The table below lists the defect formation energy, outward shift of the neighbours and maximum shift of a host atom of 6 magnesium vacancies in crystals that contain phosphorus, all calculated with PBEsol in VASP.

<table>
<tr><th>crystal</th><th>crystal structure</th><th>defect</th><th>defect formation energy (eV)</th><th>mean outward shift of neighbours (Å)</th><th>max. shift of a host atom (Å)</th></tr>
<tr><td>MgCuP</td><td>Pnma</td><td>Mg vacancy, cell of 23 atoms</td><td>1.6</td><td>-0.013</td><td>0.1</td></tr>
<tr><td>Mg2P2O7</td><td>C2/m</td><td>Mg vacancy, cell of 32 atoms</td><td>9.4</td><td>0.383</td><td>0.8</td></tr>
<tr><td>Mg3P2</td><td>P-3m1</td><td>Mg vacancy (4-fold site), cell of 29 atoms</td><td>3.1</td><td>0.092</td><td>0.3</td></tr>
<tr><td>Mg3Sb2P4</td><td>P-43m</td><td>Mg vacancy, cell of 35 atoms</td><td>2.1</td><td>0.399</td><td>0.7</td></tr>
<tr><td>MgCd2AsP</td><td>P3m1</td><td>Mg vacancy, cell of 29 atoms</td><td>2.1</td><td>0.074</td><td>0.2</td></tr>
<tr><td>Mg3AsP</td><td>Pmm2</td><td>Mg vacancy (site 1 of 3), cell of 29 atoms</td><td>2.5</td><td>0.122</td><td>0.3</td></tr>
</table>

The maximum shifts of a host atom and outward shifts of the neighbours broadly follow each other: where the maximum shift of a host atom is larger, the outward shift of the neighbours is mostly larger too. A case that does not fit is the comparison of the Mg vacancy in Mg2P2O7 (maximum shift of a host atom 0.8 Å, outward shift of the neighbours 0.383 Å) with the Mg vacancy in Mg3Sb2P4 (maximum shift of a host atom 0.7 Å, outward shift of the neighbours 0.399 Å), where the larger maximum shift of a host atom is accompanied by a smaller outward shift of the neighbours. The largest maximum shift of a host atom in the table belongs to the Mg vacancy in Mg2P2O7 (0.8 Å), and the smallest to the Mg vacancy in MgCuP (0.1 Å).